For 19 crystals that contain aluminium I ran PBE+D3(BJ) calculations in CP2K 2026.2 to get the volume per atom and formation energy. The values are in the table. The mean atomic mass is not a result of the calculations. It follows from the formula.

```
crystal             volume per atom (Å³)  formation energy (eV/atom)  mean atomic mass (u)
AlGaO3 (R3c)                       9.261                       -2.47                    29
AlHO2 (Pmmn)                       8.079                       -2.30                    15
AlGaIn2O4 (P-3m1)                 12.478                       -1.83                    49
GaAlP2 (P-4m2)                    20.282                       -0.52                    40
Al2GaAs2P (Imm2)                  22.004                       -0.41                    51
AlGaAsN (Pmm2)                    16.231                       -0.38                    46
AlGa3P2N2 (P3m1)                  15.446                       -0.38                    41
AlB4P5 (Cm)                       12.966                       -0.37                    23
Al3Ga3SbAs5 (Cm)                  24.010                       -0.31                    66
LaAl2 (Cmmm)                      22.898                       -0.30                    64
AlIn3N4 (P3m1)                    14.553                       -0.29                    53
Al2In4SbP5 (Pm)                   25.088                       -0.26                    66
AlGa3As2N2 (P3m1)                 16.585                       -0.21                    52
Al4Sb3P (Pmm2)                    26.749                       -0.20                    63
AlSb (zinc blende)                29.213                       -0.11                    74
Al3GaAu2 (Pmmm)                   18.609                       -0.07                    91
AlGaIn2Sb4 (I-42m)                32.144                       -0.06                   102
AlGa4In3Sb8 (Cm)                  31.480                       -0.05                   102
AlGa2Bi3 (P6_3mc)                 32.567                        0.11                   132
```

I see a tendency for the mean atomic mass to be higher where the volume per atom is larger. GaAlP2 and AlIn3N4 do not fit the trend: volume per atom 20.282 Å³ against 14.553 Å³, yet mean atomic mass 40 u against 53 u, so the mean atomic mass of GaAlP2 is lower. There is one more case of this kind. Although the volume per atom of Al4Sb3P (26.749 Å³) is larger than that of Al3GaAu2 (18.609 Å³), the mean atomic mass of Al4Sb3P is lower, 63 u compared with 91 u for Al3GaAu2. Averaged over the 3 crystals that contain oxygen, the volume per atom is 9.939 Å³. For the rest it is 22.552 Å³.